# Silicon-doped crystals: calculated maximum atomic spin moment and gap between filled and empty levels

Listed below are 8 silicon-doped crystals together with their maximum atomic spin moment and gap between filled and empty levels, as calculated with r2SCAN+D3(BJ) in the unnamed code.

```
crystal	crystal structure	defect	max. spin moment of an atom (μB)	gap between filled and empty levels (eV)
BaHfN2	P4/nmm	Si-doped, cell of 32 atoms	0.33	0.00
TiPBr	P3m1	Si-doped, cell of 27 atoms	0.17	0.00
Bi2Te2S	R-3m	Si-doped, cell of 35 atoms	0.27	0.23
YScInN3	I4mm	Si-doped, cell of 30 atoms	0.27	0.28
HfS3	P2_1/m	Si-doped, cell of 32 atoms	0.62	0.39
SrTiO3	I4/mcm	Si-doped, cell of 40 atoms	0.64	0.54
ZnGeN2	Pna2_1	Si-doped, cell of 32 atoms	0.24	0.71
Sb2S3	Pnma	Si-doped, cell of 40 atoms	0.26	0.94
```

In this set, no crystal exceeds Si-doped SrTiO3 in maximum atomic spin moment (0.64 μB), and none falls below Si-doped TiPBr (0.17 μB). Knowing the gap between filled and empty levels of a crystal here tells us little about its maximum atomic spin moment, since the two do not appear to be related in any clear way.